Notes on distance to the site's neighbours and change in volume per atom of point defects in crystals that contain antimony

I ran PBE calculations in VASP 6.6.1 for 15 point defects in crystals that contain antimony and collected their distance to the site's neighbours and change in volume per atom in the table below.

| crystal | crystal structure | defect | mean distance to neighbours (Å) | change in volume (%) |
|---|---|---|---|---|
| AlGa2Sb3 | P3m1 | Cd-doped, cell of 36 atoms | 2.802 | 0.704 |
| In4Sb3As | P-43m | 6.25% Sn | 2.851 | 0.771 |
| K2Pb2SbP | P3m1 | Si-doped, cell of 24 atoms | 2.831 | 0.571 |
| In2SbP | R3m | Ge-doped, cell of 28 atoms | 2.613 | -0.521 |
| Sb | R-3m | 3.12% Ge | 2.803 | -1.035 |
| Al3In2Sb5 | R3m | Ge-doped, cell of 30 atoms | 2.755 | -0.445 |
| Cu4SbAs | P4mm | Ge-doped, cell of 24 atoms | 2.673 | -0.240 |
| InAlSb2 | P-4m2 | Se-doped, cell of 32 atoms | 2.744 | 0.190 |
| Ga2SbAs | P-4m2 | Zn-doped, cell of 32 atoms | 2.561 | -0.460 |
| BaCaSb4 | Pm | Bi-doped, cell of 24 atoms | 3.063 | 0.563 |
| AlSb | zinc blende | Ge-doped, cell of 32 atoms | 2.502 | -1.371 |
| Al4InSb5 | R3m | Ge-doped, cell of 30 atoms | 2.548 | -1.631 |
| GaSb | zinc blende | 6.25% Se | 2.659 | 0.023 |
| LiSn2SbO6 | R3 | In-doped, cell of 30 atoms | 2.231 | -0.629 |
| LaPd2Sb2 | P4/nmm | 12.5% Pb | 2.790 | 1.010 |

The change in volume per atom ranges from -1.631 % for Ge-doped Al4InSb5 to 1.010 % for LaPd2Sb2 with 12.5% Pb. Sorting by distance to the site's neighbours roughly sorts by change in volume per atom too, since larger distances to the site's neighbours tend to come with larger changes in volume per atom. Sb with 3.12% Ge and GaSb with 6.25% Se go against this. Sb with 3.12% Ge has the larger distance to the site's neighbours of the two, 2.803 Å compared with 2.659 Å, but its change in volume per atom, -1.035 %, is smaller than the 0.023 % of GaSb with 6.25% Se. I see the same break in the pattern for Bi-doped BaCaSb4 compared with LaPd2Sb2 with 12.5% Pb. Bi-doped BaCaSb4 has a larger distance to the site's neighbours, 3.063 Å to 2.790 Å, while its change in volume per atom (0.563 %) is smaller than that of LaPd2Sb2 with 12.5% Pb (1.010 %). For Sb with 3.12% Ge I get a distance to the site's neighbours of 2.803 Å and for LaPd2Sb2 with 12.5% Pb one of 2.790 Å, so nearly the same. Their changes in volume per atom, -1.035 % and 1.010 %, are clearly apart.